# Results for crystals that contain sodium: Young's modulus, volume per atom, minimum direct gap and Poisson's ratio

For 11 crystals that contain sodium I calculated the Young's modulus, volume per atom, minimum direct gap and Poisson's ratio with r2SCAN, using the unnamed code, and the following table sets out the results.

```
crystal           structure  Young's modulus (GPa)  volume per atom (Å³)  minimum direct gap (eV)  Poisson's ratio
NaSbO3     cubic perovskite                    296                 11.87                    1.575           0.2278
Na6BiSb               P-6m2                     33                 29.92                    0.564           0.2291
K3NaS2O8              P-3m1                     58                 14.45                    6.466           0.2455
NaMgF3     cubic perovskite                    120                 11.75                    7.517           0.2465
Na2TaNbO6            P4/mmm                    295                 12.29                    2.496           0.2615
NaNbO3     cubic perovskite                    283                 12.31                    2.883           0.2629
NaMgF3                 Cmcm                     98                 10.90                    7.914           0.2723
NaTi2BiO6              P4mm                     89                 12.64                    2.943           0.2980
ThNa2F6               P-62m                     66                 13.01                    7.366           0.3150
NaGaTe2              I4/mcm                     20                 29.13                    0.696           0.3627
NaAuO                  Cmme                     19                 18.48                    2.086           0.4357
```

Of the crystals in the table, NaSbO3 has the highest Young's modulus (296 GPa) and NaAuO the lowest (19 GPa). If I compare two crystals from the table, the one with the higher Young's modulus more often than not has the smaller volume per atom.

I would point to Na2TaNbO6 and NaMgF3 (Cmcm) as a case that goes against this. Although Na2TaNbO6 has the higher Young's modulus (295 GPa, compared with 98 GPa), its volume per atom (12.29 Å³) is larger than that of NaMgF3 (Cmcm) (10.90 Å³). Here is another case that does not fit. Compared with NaAuO, Na6BiSb has the higher Young's modulus, 33 GPa against 19 GPa, and still its volume per atom is larger: 29.92 Å³ as opposed to 18.48 Å³. If I average the Young's modulus over the 6 crystals that contain oxygen, I get 173 GPa. For the rest the mean is 67 GPa.